## Poisson's ratio, elastic constant C44 and shear modulus of crystals that contain mercury

The following Poisson's ratio, elastic constant C44 and shear modulus values were obtained from unnamed-code calculations with PBEsol. The set comprised 13 crystals that contain mercury.

\begin{tabular}{lrrrr}
\hline
crystal & structure & Poisson's ratio & C44 (GPa) & shear modulus (GPa) \\
\hline
Hg4SeS3 & P3m1 & 0.3788 & 12.7 & 15.1 \\
CdHg4S5 & I-4m2 & 0.3782 & 24.5 & 16.1 \\
Hg5Se4S & R3m & 0.3753 & 12.4 & 14.4 \\
HgCdSe2 & P3m1 & 0.3743 & 12.0 & 14.1 \\
Cd2HgS3 & P3m1 & 0.3724 & 14.8 & 17.1 \\
Ba2CrHgS4 & P4/mmm & 0.3576 & 1.7 & 11.0 \\
TlAgHg2Te4 & I-42m & 0.3547 & 19.3 & 13.3 \\
BeCdHgSe3 & P3m1 & 0.3544 & 15.9 & 17.9 \\
Zn3HgSe2S2 & P3m1 & 0.3294 & 22.1 & 25.4 \\
Zn5HgSe2S4 & P3m1 & 0.3222 & 24.4 & 28.1 \\
Zn2HgTe3 & P6\_3mc & 0.3183 & 15.9 & 19.1 \\
ThHg2 & P6\_3/mmc & 0.3160 & 47.2 & 38.2 \\
Ga2HgTe4 & I-42m & 0.2883 & 17.6 & 16.4 \\
\hline
\end{tabular}

The shear modulus ranged from 11.0 GPa for Ba2CrHgS4 to 38.2 GPa for ThHg2. Crystals with a higher elastic constant C44 generally had a higher shear modulus as well.

Against the tendency, CdHg4S5 shows a higher elastic constant C44 than Zn2HgTe3 (24.5 GPa vs. 15.9 GPa), while its shear modulus is lower (16.1 GPa vs. 19.1 GPa). The mean shear modulus was 24.2 GPa among the 3 crystals that contain zinc and 17.4 GPa among the rest.

Whether each of these crystals could be synthesised was outside what the calculations showed. Some had been proposed only on paper.